**Calculated maximum gap near the Fermi level and defect formation energy of selenium vacancies in crystals that contain sulfur**

Listed: maximum gap near the Fermi level and defect formation energy of 16 selenium vacancies in crystals that contain sulfur, computed with PBE in GPAW 26.7.0.

| crystal | crystal structure | defect | max. gap near the Fermi level (eV) | defect formation energy (eV) |
|---|---|---|---|---|
| Zn2SeS | P-4m2 | Se vacancy, +3% biaxial strain in the (001) plane, cell of 31 atoms | 1.61 | 3.560 |
| MgZnSeS | P3m1 | Se vacancy (site 4 of 4), cell of 47 atoms | 1.57 | 3.463 |
| Zn5Se2S3 | Cm | Se vacancy (site 2 of 2), cell of 29 atoms | 1.48 | 3.293 |
| Cd2SeS | R3m | Se vacancy, cell of 27 atoms | 1.31 | 2.524 |
| Zn3Se2S | P3m1 | Se vacancy (site 2 of 2), cell of 23 atoms | 1.28 | 3.363 |
| Hf3Se2S4 | – | Se vacancy (site 2 of 2), sheet, cell of 26 atoms | 1.27 | 3.121 |
| WSeS | – | Se vacancy (site 3 of 3), sheet, cell of 26 atoms | 1.18 | 2.511 |
| HfSeS | – | Se vacancy, sheet, cell of 35 atoms | 1.08 | 2.925 |
| MgZn3Se2S2 | P3m1 | Se vacancy (next to 3 Mg and 1 Zn), cell of 31 atoms | 1.02 | 3.446 |
| As4Se3S3 | – | Se vacancy (site 3 of 3), sheet, cell of 29 atoms | 0.99 | 1.042 |
| Mg2Cd2SeS3 | Cmmm | Se vacancy, −1% biaxial strain in the (010) plane, cell of 31 atoms | 0.95 | 2.300 |
| ZnCdSeS | P3m1 | Se vacancy (next to 4 Zn), cell of 35 atoms | 0.90 | 3.391 |
| CdHgSeS | Pmm2 | Se vacancy, cell of 31 atoms | 0.87 | 1.652 |
| Cd4Te2SeS | P3m1 | Se vacancy, cell of 31 atoms | 0.68 | 2.730 |
| GaCuSeS | Cc | Se vacancy, +0.75% biaxial strain in the (001) plane, cell of 31 atoms | 0.59 | 2.241 |
| HfSn2Se2S4 | – | Se vacancy (next to 3 Sn), sheet, cell of 26 atoms | 0.51 | 0.802 |

At 1.61 eV, the maximum gap near the Fermi level of the Se vacancy in Zn2SeS is the largest in the table. The smallest is that of the Se vacancy in HfSn2Se2S4, at 0.51 eV. A larger maximum gap near the Fermi level mostly goes with a higher defect formation energy here. Compare the Se vacancy in Cd2SeS (maximum gap near the Fermi level 1.31 eV, defect formation energy 2.524 eV) with the Se vacancy in ZnCdSeS (maximum gap near the Fermi level 0.90 eV, defect formation energy 3.391 eV). The Se vacancy in Cd2SeS has the larger maximum gap near the Fermi level, yet the lower defect formation energy. The tendency is also broken by the Se vacancy in As4Se3S3 and the Se vacancy in Cd4Te2SeS. The maximum gap near the Fermi level of the Se vacancy in As4Se3S3 is larger than that of the Se vacancy in Cd4Te2SeS (0.99 eV compared with 0.68 eV), yet the Se vacancy in As4Se3S3 shows a lower defect formation energy (1.042 eV compared with 2.730 eV). The 6 crystals that contain zinc have a mean maximum gap near the Fermi level of 1.31 eV, the others a mean of 0.94 eV.

Defect energies are for neutral defects, with atoms exchanged with the pure elements.